We begin with a table of 10 crystals that contain indium and their formation energies. The values come from calculations with PBE, carried out in GPAW 26.7.0. We should keep in mind that the mean atomic mass is taken from the formula. It is not a calculated result.

```json
[
  {"crystal": "Sc4GaIn", "structure": "P-6m2", "mean atomic mass (u)": 61, "formation energy (eV/atom)": -0.42},
  {"crystal": "Li4InAgSn2", "structure": "R-3m", "mean atomic mass (u)": 61, "formation energy (eV/atom)": -0.32},
  {"crystal": "Mg2In2CdSiO8", "structure": "Cm", "mean atomic mass (u)": 39, "formation energy (eV/atom)": -1.98},
  {"crystal": "InAgTeS", "structure": "P1", "mean atomic mass (u)": 96, "formation energy (eV/atom)": -0.34},
  {"crystal": "Sc3InN4", "structure": "P2_1/m", "mean atomic mass (u)": 38, "formation energy (eV/atom)": -1.33},
  {"crystal": "ScInO3", "structure": "R-3", "mean atomic mass (u)": 42, "formation energy (eV/atom)": -2.52},
  {"crystal": "Ga3InSbAs3", "structure": "Amm2", "mean atomic mass (u)": 84, "formation energy (eV/atom)": -0.22},
  {"crystal": "LiY2Zn8In", "structure": "Pmmm", "mean atomic mass (u)": 69, "formation energy (eV/atom)": -0.27},
  {"crystal": "AlIn4SbAs4", "structure": "P1", "mean atomic mass (u)": 91, "formation energy (eV/atom)": -0.26},
  {"crystal": "AlIn4Sb2As3", "structure": "C2", "mean atomic mass (u)": 95, "formation energy (eV/atom)": -0.22}
]
```

If we compare the formation energy with the mean atomic mass, we see a general tendency for a higher formation energy to come with a higher mean atomic mass. We should not read too much into this tendency. For Ga3InSbAs3 the formation energy is -0.22 eV/atom and for InAgTeS it is -0.34 eV/atom, so Ga3InSbAs3 has the higher formation energy. Its mean atomic mass, however, is lower, at 84 u against 96 u. On average, the formation energy is -1.42 eV/atom for the 3 crystals that contain scandium and -0.52 eV/atom for the rest.